## Crystals of space group Cmcm: shear modulus, volume per atom and bulk modulus

Each row of the table is one of 10 crystals of space group Cmcm. The columns hold shear modulus, volume per atom and bulk modulus. These were obtained from calculations with PET-OMat-S in UPET.

```
crystal  shear modulus (GPa)  volume per atom (Å³)  bulk modulus (GPa)
K2PdAs2                10.81                 29.28                18.4
K2LiP                  10.70                 29.04                18.4
ThAl                   26.37                 26.77                68.9
TaSbO5                 41.31                 18.78               102.1
ThAl4Co                61.70                 18.11                99.6
MoSiGe                140.25                 14.44               176.1
YMn2GeC                70.09                 14.30               135.5
AlCoRu                 60.38                 13.02               182.2
AlFeCo2                99.13                 11.57               182.3
Ta2WC3                182.57                 10.98               323.8
```

Sorting by shear modulus gives a rough picture of the bulk modulus. Crystals with a higher shear modulus mostly also have a higher bulk modulus. Compare YMn2GeC with AlCoRu. The shear modulus is 70.09 GPa for YMn2GeC and 60.38 GPa for AlCoRu, so it is higher for YMn2GeC. The bulk modulus is 135.5 GPa for YMn2GeC and 182.2 GPa for AlCoRu, which is lower for YMn2GeC. Of all crystals in the table, Ta2WC3 has the highest shear modulus, with 182.57 GPa. K2LiP has the lowest, with 10.70 GPa.